Below are 6 crystals that contain niobium, each with its Poisson's ratio, mean nearest-neighbour distance, effective hole mass and effective electron mass as calculated with r2SCAN in VASP 6.6.1.

```
crystal,structure,Poisson's ratio,mean nearest-neighbour distance (Å),hole mass (mₑ),electron mass (mₑ)
NbCoSi,half-Heusler,0.2605,2.4228,0.55,0.23
NbFeP,half-Heusler,0.2792,2.3933,0.87,0.29
ScNbO4,Cmmm,0.2966,1.9973,2.05,0.87
NbFeBi,half-Heusler,0.3258,2.6181,0.96,0.36
Nb2O5,C2/m,0.3262,1.8566,1.92,0.65
Nb2O5,Pmmn,0.3438,1.8574,2.14,0.66
```

Crystals with a larger effective hole mass mostly have a higher Poisson's ratio too. Compare ScNbO4 and NbFeBi. The effective hole mass of ScNbO4 is larger, 2.05 mₑ against 0.96 mₑ, but its Poisson's ratio is lower: 0.2966 against 0.3258. The Poisson's ratio ranges from 0.2605 for NbCoSi up to 0.3438 for Nb2O5 (Pmmn). The 3 crystals that contain oxygen have a mean Poisson's ratio of 0.3222. The others average 0.2885.